## Data: gap between filled and empty levels and defect formation energy of sulfur vacancies

The following 12 sulfur vacancies are listed with their gap between filled and empty levels and defect formation energy, as calculated in VASP 6.6.1 with PBE+D3(BJ).

| crystal | crystal structure | defect | gap between filled and empty levels (eV) | defect formation energy (eV) |
|---|---|---|---|---|
| BiSCl | Pnma | S vacancy, cell of 23 atoms | 1.55 | 1.710 |
| Ga3InS4 | P3m1 | S vacancy (site 4 of 4), cell of 31 atoms | 0.82 | 1.887 |
| ZrSn4S10 | P-3m1 | S vacancy (site 3 of 5), cell of 44 atoms | 0.67 | 1.695 |
| GaIn3Se2S2 | P3m1 | S vacancy (site 1 of 2), cell of 31 atoms | 0.53 | 2.469 |
| WMoS4 | R3m | S vacancy (site 3 of 4), cell of 23 atoms | 0.42 | 3.453 |
| W2MoTeS5 | Cm | S vacancy (site 1 of 5), cell of 26 atoms | 0.31 | 3.210 |
| ZrS2 | CdI2 type | S vacancy, cell of 26 atoms | 0.00 | 3.449 |
| Mo4TeSe4S3 | P3m1 | S vacancy (site 1 of 3), cell of 47 atoms | 0.00 | 3.571 |
| WMoSe2S2 | P3m1 | S vacancy (site 1 of 4), cell of 35 atoms | 0.00 | 3.464 |
| PtSnSe2S2 | P3m1 | S vacancy (next to 3 Pt), cell of 23 atoms | 0.00 | 2.170 |
| Bi4Te3S3 | C2/m | S vacancy (6-fold site), cell of 29 atoms | 0.00 | 2.138 |
| WMoTeS3 | P3m1 | S vacancy (site 6 of 6), cell of 47 atoms | 0.00 | 3.533 |

In most cases, the higher the defect formation energy, the smaller the gap between filled and empty levels. Compare the S vacancy in WMoS4 and the S vacancy in Bi4Te3S3: defect formation energy 3.453 eV against 2.138 eV, gap between filled and empty levels 0.42 eV against 0.00 eV. Here the higher defect formation energy comes with a gap between filled and empty levels that is larger. Crystals that contain molybdenum (5 of them) average 3.446 eV in defect formation energy. The remaining crystals average 2.217 eV. The defects are neutral. Energies refer to atoms exchanged with the pure elements.